Crystals that contain boron: Debye temperature, density and estimated Vickers hardness

This entry gives Debye temperature, density and estimated Vickers hardness for 6 crystals that contain boron. The values come from LDA calculations in CP2K 2026.2.

| crystal | elastic Debye temperature (K) | density (g/cm³) | estimated Vickers hardness (GPa) |
|---|---|---|---|
| BP (zinc blende) | 1088.23 | 3.065 | 26 |
| GaBSbP (P3m1) | 455.19 | 5.212 | 11 |
| Al3BAs2P2 (Fmm2) | 514.89 | 3.388 | 9 |
| AlB3As2P2 (Fmm2) | 684.31 | 3.951 | 15 |
| Al3BP2N2 (P-4m2) | 819.55 | 3.012 | 15 |
| B4Sb3As (P-43m) | 522.08 | 6.135 | 15 |

Debye temperature and density tend to move in opposite directions. Where the Debye temperature is higher, the density is mostly lower. BP goes against this: its Debye temperature is higher than that of Al3BP2N2 (1088.23 K against 819.55 K), yet its density is higher (3.065 g/cm³ against 3.012 g/cm³).

Crystals that contain aluminium number 3. On average their density is 3.450 g/cm³. For the remaining crystals it is 4.804 g/cm³. Al3BAs2P2 and B4Sb3As have nearly the same Debye temperature, 514.89 K and 522.08 K. Their density differs clearly: 3.388 g/cm³ for Al3BAs2P2, 6.135 g/cm³ for B4Sb3As.